**Computed band gaps for crystals that contain silver**

We calculated the band gaps of 7 crystals that contain silver with PBE0 in VASP 6.6.1. The table collects the results. All crystal structures were relaxed beforehand with HSE06. The mean atomic mass follows from the formula and is not a calculated result.

| crystal | mean atomic mass (u) | band gap (eV) |
|---|---|---|
| InAgS2 (I-42d) | 71.7 | 2.2 |
| Ag2MoO4 (spinel) | 53.7 | 4.4 |
| ScAgS2 (I-42d) | 54.2 | 3.6 |
| AgAsSe2 (R3m) | 85.2 | 1.1 |
| InAgSe2 (I-42d) | 95.2 | 1.6 |
| ScInAg2S4 (P222_1) | 63.0 | 3.1 |
| ScInAg2S4 (I-4) | 63.0 | 3.3 |

In the table, the largest band gap belongs to Ag2MoO4 (4.4 eV) and the smallest band gap to AgAsSe2 (1.1 eV). A larger band gap mostly goes with a lower mean atomic mass. One exception is InAgSe2, whose band gap (1.6 eV) is larger than that of AgAsSe2 (1.1 eV) while its mean atomic mass (95.2 u) is higher than that of AgAsSe2 (85.2 u). Crystals that contain scandium (3 in the table) average 3.3 eV in band gap, the others 2.3 eV.